For 7 crystals of the CsCl type, the lattice parameter a and elastic constant C11 were calculated with PET-MAD-S 1.6 in UPET. The results are given below.

| crystal | a (Å) | C11 (GPa) |
|---|---|---|
| AlCo | 2.82 | 321 |
| AlRh | 2.98 | 305 |
| AlIr | 3.00 | 332 |
| WMo | 3.17 | 348 |
| ScCu | 3.24 | 132 |
| LaAg | 3.80 | 55 |
| KI | 4.28 | 38 |

WMo shows the highest elastic constant C11 in the table (348 GPa). The lowest elastic constant C11 belongs to KI (38 GPa). Crystals with a larger lattice parameter a tend to have a lower elastic constant C11, though not without exception. The tendency does not hold for WMo and AlCo. Although WMo has a larger lattice parameter a (3.17 Å against 2.82 Å), its elastic constant C11 is higher (348 GPa against 321 GPa). For AlCo 321 GPa, AlRh 305 GPa, AlIr 332 GPa, where only one element changes down a group, the elastic constant C11 neither rises nor falls consistently.